We start with 6 crystals that contain cadmium. Their density of states near the Fermi level and Fermi velocity were calculated with SCAN in GPAW 26.7.0, and the table shows the results. Keep in mind that a different method, r2SCAN, was used to relax the crystal structures before these calculations were done. Unlike the other columns, the mean atomic mass needs no calculation of this kind, since it is fixed by the formula.

| crystal | mean atomic mass (u) | DOS within 0.2 eV of the Fermi level (states/eV per atom) | mean Fermi velocity (×10⁵ m/s) |
|---|---|---|---|
| CdSnTeSe (P4/mmm) | 109.42 | 0.191 | 7.388 |
| CdTe (rock salt) | 120.00 | 0.438 | 5.353 |
| TiCd (P4/nmm) | 80.14 | 0.576 | 3.668 |
| TiCd (R-3m) | 80.14 | 0.799 | 2.933 |
| CdPtSi (half-Heusler) | 111.86 | 0.401 | 10.025 |
| ZnCdTe2 (P4/mmm) | 108.25 | 0.450 | 5.054 |

The Fermi velocity is highest for CdPtSi (10.025 ×10⁵ m/s) and lowest for TiCd (R-3m) (2.933 ×10⁵ m/s). Crystals with a higher Fermi velocity tend to have a lower density of states near the Fermi level, although the trend is not strict. One exception is worth pointing out: CdPtSi has a higher Fermi velocity than CdSnTeSe (10.025 ×10⁵ m/s against 7.388 ×10⁵ m/s), but its density of states near the Fermi level is higher, 0.401 states/eV per atom compared with 0.191 states/eV per atom.